Here are calculated values for 10 crystals of space group P3m1 that contain sulfur, covering lattice parameter a, band gap and density, obtained with rev-vdW-DF2 using Quantum ESPRESSO 7.5. Unlike the other columns, the mean atomic mass is simply worked out from the formula.

| crystal | mean atomic mass (u) | a (Å) | band gap (eV) | density (g/cm³) |
|---|---|---|---|---|
| InBiS2 | 97 | 4.62 | 1.052 | 4.38 |
| GeS | 52 | 3.52 | 0.189 | 3.73 |
| Hf2Se3S | 104 | 3.70 | 0.326 | 7.17 |
| ReMo3Se3S5 | 73 | 3.20 | 0.000 | 6.45 |
| NbPtSe2S2 | 85 | 3.54 | 0.000 | 6.89 |
| Al2Ga2Se3S | 58 | 3.73 | 1.057 | 3.96 |
| ZrTi2Se3S3 | 58 | 3.54 | 0.000 | 4.50 |
| Mo4Te2Se3S3 | 81 | 3.31 | 0.282 | 6.50 |
| TaCrSe2S2 | 76 | 3.26 | 0.000 | 6.61 |
| TaMo3Se4S4 | 76 | 3.27 | 0.000 | 6.46 |

On the whole, a larger band gap goes along with a larger lattice parameter a in this set. One pair that goes against the trend is Mo4Te2Se3S3 and NbPtSe2S2. The band gap is 0.282 eV for Mo4Te2Se3S3 and 0.000 eV for NbPtSe2S2, while the lattice parameter a is 3.31 Å and 3.54 Å, so the lattice parameter a of Mo4Te2Se3S3 is smaller despite its larger band gap.